**Crystals of space group P-3m1 that contain platinum: calculated Fermi velocity, density and minimum optical phonon frequency**

The following table reports calculated Fermi velocity, density and minimum optical phonon frequency for 8 crystals of space group P-3m1 that contain platinum, obtained with PBEsol in GPAW.

```
crystal,mean Fermi velocity (×10⁵ m/s),density (g/cm³),min. optical phonon at Γ (cm⁻¹)
Al2CuPt,8.5,8.1,131.84
CrPtSb2,5.1,10.1,108.43
AlCu2Pt,6.1,10.9,74.34
CuPtSb2,7.7,10.5,73.73
PdPt2,3.5,18.5,72.16
PdPtSe2,4.7,10.5,57.33
PdPtTe2,5.8,10.9,57.15
PtRh,3.2,17.1,44.43
```

Values of the minimum optical phonon frequency span the interval between 44.43 cm⁻¹, found for PtRh, and 131.84 cm⁻¹, found for Al2CuPt. The minimum optical phonon frequency and the density are inversely correlated: where the minimum optical phonon frequency is higher, the density is usually lower.

This trend is not without exceptions. AlCu2Pt has a higher minimum optical phonon frequency than PdPtSe2 (74.34 cm⁻¹ against 57.33 cm⁻¹), yet its density is higher (10.9 g/cm³ against 10.5 g/cm³). A similar inversion also appears for PdPt2 relative to PdPtTe2: its minimum optical phonon frequency is higher (72.16 cm⁻¹ against 57.15 cm⁻¹), while its density of 18.5 g/cm³ is higher than the value of 10.9 g/cm³ obtained for PdPtTe2. A mean minimum optical phonon frequency of 93.30 cm⁻¹ is found for the 3 crystals that contain copper, and one of 67.90 cm⁻¹ for all others.